# Maximum zone-centre phonon frequency without LO shift, effective electron mass and volume per atom for a set of crystals that contain aluminium

For 9 crystals that contain aluminium, the table gives the maximum zone-centre phonon frequency without LO shift, effective electron mass and volume per atom. These are calculated values, obtained with LDA in Quantum ESPRESSO.

<table>
<tr><th>crystal</th><th>structure</th><th>max. phonon at Γ, no LO shift (cm⁻¹)</th><th>electron mass (mₑ)</th><th>volume per atom (Å³)</th></tr>
<tr><td>Al2AsP</td><td>P-4m2</td><td>420</td><td>0.29</td><td>21.17</td></tr>
<tr><td>Al4AsP3</td><td>R3m</td><td>460</td><td>0.31</td><td>20.60</td></tr>
<tr><td>AlP</td><td>zinc blende</td><td>441</td><td>0.31</td><td>20.04</td></tr>
<tr><td>YAlN2</td><td>P3m1</td><td>722</td><td>0.26</td><td>13.78</td></tr>
<tr><td>InAlN2</td><td>P3m1</td><td>724</td><td>0.16</td><td>12.56</td></tr>
<tr><td>LaAlO3</td><td>R-3c</td><td>778</td><td>0.70</td><td>10.55</td></tr>
<tr><td>AlN</td><td>wurtzite</td><td>731</td><td>0.32</td><td>10.26</td></tr>
<tr><td>LaYAl2O6</td><td>R32</td><td>777</td><td>1.21</td><td>10.22</td></tr>
<tr><td>LiAlO2</td><td>R-3m</td><td>728</td><td>0.56</td><td>7.78</td></tr>
</table>

By and large, the maximum zone-centre phonon frequency without LO shift and the effective electron mass rise together here: where the maximum zone-centre phonon frequency without LO shift is higher, the effective electron mass is usually larger too. The trend does not hold for InAlN2 compared with AlP. Although InAlN2 has the higher maximum zone-centre phonon frequency without LO shift, 724 cm⁻¹ against 441 cm⁻¹, its effective electron mass of 0.16 mₑ is smaller than the 0.31 mₑ of AlP. LaAlO3 and LaYAl2O6 are almost equal in maximum zone-centre phonon frequency without LO shift, at 778 cm⁻¹ and 777 cm⁻¹. In effective electron mass they are clearly apart, at 0.70 mₑ and 1.21 mₑ. As a rule, LDA underestimates volumes slightly. The densities are therefore slightly higher than measured ones.